The following table gives the volume per atom, band gap and formation energy for 15 crystals of space group P2/c. Every entry is the result of a PBE calculation performed with GPAW.

| crystal | volume per atom (Å³) | band gap (eV) | formation energy (eV/atom) |
|---|---|---|---|
| ScTaO4 | 11.93 | 4.028 | -3.18 |
| YNbO4 | 12.37 | 3.435 | -3.20 |
| YTaO4 | 12.56 | 4.034 | -3.26 |
| Na3SbO4 | 12.71 | 2.222 | -1.64 |
| YSbO4 | 12.97 | 2.567 | -2.37 |
| ZrTiO4 | 13.08 | 2.775 | -3.22 |
| TiVSi4 | 13.52 | 0.000 | -0.50 |
| ZrWO4 | 13.55 | 0.000 | -2.42 |
| LaNbO4 | 13.99 | 3.439 | -3.16 |
| TiSiGe | 15.16 | 0.000 | -0.47 |
| TaAsP | 17.21 | 0.000 | -0.57 |
| SiSn | 22.04 | 0.000 | 0.29 |
| AgAuTe4 | 29.29 | 0.000 | -0.08 |
| LiAuTe4 | 29.87 | 0.147 | -0.27 |
| NaAuTe4 | 33.95 | 0.406 | -0.26 |

By and large, formation energy and volume per atom move in the same direction in this table. Consider Na3SbO4 and LaNbO4. The formation energy is -1.64 eV/atom for Na3SbO4 and -3.16 eV/atom for LaNbO4, so Na3SbO4 has the higher formation energy. Its volume per atom, however, is smaller: 12.71 Å³, as against 13.99 Å³. The volume per atom ranges from 11.93 Å³ for ScTaO4 to 33.95 Å³ for NaAuTe4. The 3 crystals that contain gold have a mean volume per atom of 31.04 Å³, the others one of 14.26 Å³.